Point defects in crystals that contain arsenic: maximum gap near the Fermi level, substitution energy and distance to the site's neighbours

This section collects maximum gap near the Fermi level, substitution energy and distance to the site's neighbours for 12 point defects in crystals that contain arsenic. All values are my own r2SCAN results from the unnamed code.

| crystal | crystal structure | defect | max. gap near the Fermi level (eV) | substitution energy (eV) | mean distance to neighbours (Å) |
|---|---|---|---|---|---|
| Zn2GeSnAs4 | I-4 | Si-doped, cell of 40 atoms | 0.581 | 0.0 | 2.39 |
| CdAs2 | I4_122 | Na-doped, cell of 24 atoms | 0.777 | 0.1 | 2.86 |
| Ga3InAs4 | Amm2 | Zn-doped, cell of 32 atoms | 0.458 | 0.4 | 2.43 |
| Cd2AsP3 | C2 | Ga-doped, cell of 24 atoms | 0.611 | 0.7 | 2.58 |
| Ga4SbAsP2 | Amm2 | Ge-doped, cell of 32 atoms | 0.515 | 1.1 | 2.45 |
| ZnGeAs2 | I-42d | B-doped, cell of 32 atoms | 0.826 | 1.2 | 2.14 |
| CdGeAs2 | I-42d | B-doped, cell of 32 atoms | 0.267 | 1.3 | 2.12 |
| GaAs | wurtzite | Bi-doped, cell of 48 atoms | 0.792 | 1.3 | 2.65 |
| Al3BAs4 | P3m1 | C-doped, cell of 32 atoms | 0.603 | 1.4 | 1.99 |
| In4AsP3 | P-43m | Sn-doped, cell of 32 atoms | 0.408 | 1.8 | 2.74 |
| Al3Ga4As7 | R3m | Sn-doped, cell of 42 atoms | 1.116 | 2.1 | 2.66 |
| Al4SbAsP2 | Pm | Sn-doped, cell of 32 atoms | 0.554 | 2.4 | 2.60 |

At the top end of substitution energy is Sn-doped Al4SbAsP2 with 2.4 eV. At the bottom end is Si-doped Zn2GeSnAs4 with 0.0 eV. For these crystals, substitution energy and distance to the site's neighbours appear unrelated. I find a mean substitution energy of 2.0 eV for the 3 crystals that contain aluminium and of 0.9 eV for the remainder. I treat the defects as neutral and give their energies for atoms exchanged with the pure elements.